### Table of mean nearest-neighbour distance, minimum direct gap and density for crystals of three elements

I ran PBEsol calculations in Quantum ESPRESSO 7.5 for 18 crystals of three elements, and the table gives the mean nearest-neighbour distance, minimum direct gap and density that came out of them. I did not calculate the mean atomic mass. It comes directly from the chemical formula.

<table>
<tr><th>crystal</th><th>mean nearest-neighbour distance (Å)</th><th>mean atomic mass (u)</th><th>minimum direct gap (eV)</th><th>density (g/cm³)</th></tr>
<tr><td>Pb5Se4S (I4/mmm)</td><td>3.003</td><td>138.4</td><td>0.2</td><td>8.263</td></tr>
<tr><td>HfSn3O8 (I-42m)</td><td>2.023</td><td>55.2</td><td>1.9</td><td>8.089</td></tr>
<tr><td>Li2HfN2 (P-3m1)</td><td>2.093</td><td>44.1</td><td>2.7</td><td>7.451</td></tr>
<tr><td>Ba3In2O6 (I4/mmm)</td><td>2.243</td><td>67.1</td><td>1.5</td><td>6.505</td></tr>
<tr><td>CdPbSe2 (P-4m2)</td><td>2.720</td><td>119.4</td><td>1.0</td><td>5.999</td></tr>
<tr><td>CsPbF3 (cubic perovskite)</td><td>2.603</td><td>79.4</td><td>2.6</td><td>5.937</td></tr>
<tr><td>ScAgO2 (R-3m)</td><td>2.064</td><td>46.2</td><td>2.7</td><td>5.690</td></tr>
<tr><td>Li2HfF6 (P-31m)</td><td>2.008</td><td>34.0</td><td>7.8</td><td>5.166</td></tr>
<tr><td>TiGeO4 (Pmmm)</td><td>1.909</td><td>30.7</td><td>1.4</td><td>5.166</td></tr>
<tr><td>SnTe2O6 (Pa-3)</td><td>1.916</td><td>52.2</td><td>3.5</td><td>5.114</td></tr>
<tr><td>ZrGeO4 (Pmma)</td><td>1.933</td><td>38.0</td><td>2.6</td><td>5.072</td></tr>
<tr><td>Cs3TeF (Pm-3m)</td><td>3.111</td><td>109.1</td><td>2.3</td><td>4.773</td></tr>
<tr><td>K2PtBr6 (P4/mnc)</td><td>2.675</td><td>83.6</td><td>1.4</td><td>4.723</td></tr>
<tr><td>KTaS3 (R3m)</td><td>2.510</td><td>63.2</td><td>1.3</td><td>4.657</td></tr>
<tr><td>Sc2SnO5 (Pnma)</td><td>1.959</td><td>36.1</td><td>3.0</td><td>4.035</td></tr>
<tr><td>K2TiO3 (Immm)</td><td>2.143</td><td>29.0</td><td>1.5</td><td>3.637</td></tr>
<tr><td>Mg3TeSe2 (P3m1)</td><td>2.603</td><td>59.7</td><td>1.5</td><td>3.494</td></tr>
<tr><td>Li2PdS2 (Immm)</td><td>2.356</td><td>36.9</td><td>1.3</td><td>3.431</td></tr>
</table>

Of all the crystals here, Cs3TeF has the largest mean nearest-neighbour distance (3.111 Å), while TiGeO4 has the smallest (1.909 Å). As a tendency, the mean nearest-neighbour distance and the mean atomic mass rise together in this table.

Compare K2TiO3 with SnTe2O6. Although K2TiO3 has the larger mean nearest-neighbour distance, 2.143 Å against 1.916 Å, its mean atomic mass of 29.0 u is lower than that of SnTe2O6, 52.2 u. A further exception is Li2PdS2. Its mean nearest-neighbour distance is larger than that of HfSn3O8 (2.356 Å against 2.023 Å), yet its mean atomic mass is lower (36.9 u against 55.2 u).